Point defects in crystals that contain germanium, calculated maximum atomic spin moment and maximum gap near the Fermi level

For 14 point defects in crystals that contain germanium, the maximum atomic spin moment and maximum gap near the Fermi level were calculated at the AM05 level in VASP. The results are tabulated below. All calculations used structures previously relaxed at the PBE level.

```
crystal,crystal structure,defect,max. spin moment of an atom (μB),max. gap near the Fermi level (eV)
Si2GeN4,P1,"Sb-doped, cell of 28 atoms",0.221,1.96
Si5GeN8,Pm,"N interstitial, cell of 29 atoms",0.541,2.31
Hf2SiGeO8,I-4,"In-doped, cell of 24 atoms",0.084,3.60
Si5Ge7N16,P1,"C-doped, cell of 28 atoms",0.371,2.15
Ge3N4,I-43d,"C-doped, cell of 28 atoms",0.356,0.60
HfGe5N8,Pm,"C-doped, cell of 28 atoms",0.384,0.35
HfGeO4,I4_1/a,"Nb-doped, cell of 24 atoms",0.742,3.32
MgGeO3,R-3,"Ag-doped, cell of 40 atoms",0.411,2.13
SiGe5N8,Pm,"C-doped, cell of 28 atoms",0.374,1.54
Ti2Pt2SiGe,R3m,"V-doped, −0.8% biaxial strain in the (0001) plane, cell of 24 atoms",1.067,0.56
Si3GeSn2N8,Pm,"Sn vacancy (site 2 of 2), cell of 27 atoms",0.569,1.02
Mg2TiGeO6,R3,"Mg-on-Ge antisite, cell of 40 atoms",0.214,3.13
Zr3GeO8,I-42m,"Zr vacancy (8-fold site), cell of 23 atoms",0.481,3.85
Mg2GeSnO6,R3,"Bi-doped, cell of 40 atoms",0.150,1.44
```

The data showed no consistent trend between the maximum atomic spin moment and the maximum gap near the Fermi level. Of all entries, V-doped Ti2Pt2SiGe had the largest maximum atomic spin moment (1.067 μB) and In-doped Hf2SiGeO8 the smallest (0.084 μB).